For this report I calculated the mean nearest-neighbour distance, density of states near the Fermi level and lattice parameter c of 6 crystals of space group P4/mbm that contain gallium, using r2SCAN in VASP, and the results are gathered in the table below.

| crystal | mean nearest-neighbour distance (Å) | DOS within 0.2 eV of the Fermi level (states/eV per atom) | c (Å) |
|---|---|---|---|
| Ga2Mo3 | 2.5246 | 0.681 | 3.35 |
| Ta3Ga2 | 2.5582 | 0.298 | 3.50 |
| Hf3Ga2 | 2.6798 | 0.997 | 3.65 |
| MgSc2Ga2 | 2.7013 | 0.627 | 3.85 |
| LiSc2Ga2 | 2.7090 | 0.686 | 4.11 |
| Zr3Ga2 | 2.7140 | 1.052 | 3.71 |

The mean nearest-neighbour distance ranges from 2.5246 Å for Ga2Mo3 up to 2.7140 Å for Zr3Ga2. Broadly speaking, the lattice parameter c and the mean nearest-neighbour distance rise together, though there are some exceptions. MgSc2Ga2 goes against this. Its lattice parameter c is larger than that of Zr3Ga2 (3.85 Å against 3.71 Å), yet its mean nearest-neighbour distance is smaller (2.7013 Å against 2.7140 Å).